The table below lists the calculated density and mean nearest-neighbour distance of 17 crystals of space group Imm2 that contain phosphorus, obtained with PET-MAD-S 1.6 in UPET. Only the mean atomic mass was obtained without calculation, simply from the formula.

```
crystal      mean atomic mass (u)  density (g/cm³)  mean nearest-neighbour distance (Å)
P3N5                         20.4             3.61                                 1.66
Al5As2P3                     37.8             2.92                                 2.39
Al3GaInP5                    42.0             3.26                                 2.39
Al2InP3                      43.6             3.28                                 2.39
Al2Ga2InP5                   46.3             3.60                                 2.39
Al3Ga2As2P3                  46.3             3.60                                 2.38
Al5As4P                      46.6             3.45                                 2.43
AlGaSbP3                     51.9             3.68                                 2.42
AlIn3P2N2                    57.7             5.03                                 2.17
Ga2InP3                      57.9             4.38                                 2.39
AlIn2P3                      58.3             4.06                                 2.43
GaIn4P5                      68.4             4.63                                 2.48
Nb2AsP                       72.9             7.22                                 2.56
Ga5Sb2As2P                   77.3             5.23                                 2.46
In3SbP2                      88.0             5.14                                 2.60
GaIn4Sb3P2                   95.6             5.37                                 2.57
Ga3Bi2P                     109.7             6.59                                 2.50
```

Reading down the column, In3SbP2 has the largest mean nearest-neighbour distance, 2.60 Å, and P3N5 the smallest, 1.66 Å. As a rule, though not without exceptions, a higher mean atomic mass goes together with a larger mean nearest-neighbour distance in this table. AlIn3P2N2 runs against this trend. Its mean atomic mass is higher than that of Al5As2P3 (57.7 u against 37.8 u), yet its mean nearest-neighbour distance is smaller (2.17 Å against 2.39 Å).